### Computed band gaps for crystals that contain indium

I calculated the band gaps of 9 crystals that contain indium with r2SCANh, using VASP, and collect the results in the table below. All calculations start from structures that I relaxed previously with LDA. The mean atomic mass follows from the formula and does not depend on the calculations.

```json
[
  {"crystal": "GaInSb2", "structure": "R3m", "mean atomic mass (u)": 107.02, "band gap (eV)": 0.4},
  {"crystal": "GaInAs2", "structure": "P3m1", "mean atomic mass (u)": 83.60, "band gap (eV)": 0.8},
  {"crystal": "Al2InBAs4", "structure": "Pm", "mean atomic mass (u)": 59.91, "band gap (eV)": 1.3},
  {"crystal": "YAlIn2N4", "structure": "P2/m", "mean atomic mass (u)": 50.19, "band gap (eV)": 1.6},
  {"crystal": "AlGa2In3N6", "structure": "P31m", "mean atomic mass (u)": 49.58, "band gap (eV)": 1.8},
  {"crystal": "Sc3InN4", "structure": "Cmmm", "mean atomic mass (u)": 38.21, "band gap (eV)": 1.8},
  {"crystal": "ScIn3O6", "structure": "R3", "mean atomic mass (u)": 48.54, "band gap (eV)": 3.8},
  {"crystal": "LuGaIn2O6", "structure": "R3", "mean atomic mass (u)": 57.03, "band gap (eV)": 3.9},
  {"crystal": "Al3InN4", "structure": "Cmmm", "mean atomic mass (u)": 31.47, "band gap (eV)": 4.8}
]
```

- Crystals with a larger band gap tend to have a lower mean atomic mass, although the trend is not strict.
- This does not hold for LuGaIn2O6 and Sc3InN4. Although LuGaIn2O6 has the larger band gap (3.9 eV against 1.8 eV), its mean atomic mass (57.03 u) is higher than that of Sc3InN4 (38.21 u).
- I find the largest band gap for Al3InN4 (4.8 eV) and the smallest band gap for GaInSb2 (0.4 eV).